The defect formation energy and gap between filled and empty levels shown here for 13 point defects in crystals that contain silicon come from PBEsol calculations run in ABINIT.

```
crystal     crystal structure                                                             defect  defect formation energy (eV)  gap between filled and empty levels (eV)
ZrHfSi2O8               I-4m2                  Zr-on-Si antisite (site 1 of 2), cell of 36 atoms                          1.66                                       4.7
SiGeN2O                  P2_1                                        O vacancy, cell of 29 atoms                          4.33                                       3.6
MgSiO3                   C2/m                         O vacancy (next to 1 Si), cell of 29 atoms                          5.83                                       3.3
SnSiO4                   Cmmm                          O vacancy (3-fold site), cell of 23 atoms                          3.74                                       2.3
SiC                  wurtzite                                 C-on-Si antisite, cell of 36 atoms                          3.03                                       2.1
TiSi3O8                  Cmmm                  Ti-on-Si antisite (site 2 of 2), cell of 24 atoms                         -0.61                                       1.7
Cd2MoSiO7                  Cm                          O vacancy (site 5 of 5), cell of 32 atoms                          4.17                                       1.1
Zr3Si3N8                   R3                                       Si vacancy, cell of 27 atoms                          6.63                                       0.5
Si3Ge                     R3m                  Si-on-Ge antisite (site 1 of 2), cell of 32 atoms                          0.03                                       0.4
Si3N4                   I-43d                                   N interstitial, cell of 29 atoms                          4.69                                       0.1
Si5GeSn2                 Pmm2  Ge-on-Si antisite (next to 1 Ge, 2 Si and 1 Sn), cell of 32 atoms                         -0.06                                       0.0
ZrBeSi               P6_3/mmc                                Be-on-Si antisite, cell of 24 atoms                          1.53                                       0.0
Ba3Si6N4O9                 P3                          N vacancy (site 1 of 2), cell of 43 atoms                          6.25                                       0.0
```

Of the crystals in the table, 7 contain oxygen. Their mean gap between filled and empty levels is 2.4 eV, while the remaining ones average 0.5 eV. In these data, defect formation energy and gap between filled and empty levels do not appear to be related in any clear way.